# Computed mean nearest-neighbour distance and density of states near the Fermi level for a set of crystals that contain bismuth

The mean nearest-neighbour distance and density of states near the Fermi level in this table belong to 10 crystals that contain bismuth and result from calculations with PBEsol in VASP. The mean atomic mass is not a result of the calculations. It follows directly from the formula.

| crystal | mean nearest-neighbour distance (Å) | DOS within 0.2 eV of the Fermi level (states/eV per atom) | mean atomic mass (u) |
|---|---|---|---|
| YBi (rock salt) | 3.1184 | 0.15 | 149 |
| Pd4Bi3Sb (P-6m2) | 2.7858 | 0.50 | 147 |
| TiBi (rock salt) | 2.8410 | 1.27 | 128 |
| TiCuBi (P6_3/mmc) | 2.7410 | 0.96 | 107 |
| Zn4Bi2S (P4/mmm) | 2.7323 | 0.38 | 102 |
| Zn3BiP (Pmm2) | 2.5085 | 0.25 | 87 |
| CuBiO2 (P4mm) | 2.1040 | 0.18 | 76 |
| Ca3BiP (Pmm2) | 2.8821 | 0.36 | 72 |
| TiBiO3 (P4mm) | 2.0108 | 0.50 | 61 |
| AlFeBi2O6 (P4/mmm) | 2.0368 | 0.31 | 60 |

You can see a tendency for the mean atomic mass to be higher where the mean nearest-neighbour distance is larger. The tendency breaks for Ca3BiP and TiCuBi. With 2.8821 Å against 2.7410 Å, the mean nearest-neighbour distance of Ca3BiP is larger, yet its mean atomic mass (72 u) is lower than that of TiCuBi (107 u). Of all entries, YBi shows the largest mean nearest-neighbour distance (3.1184 Å) and TiBiO3 the smallest (2.0108 Å).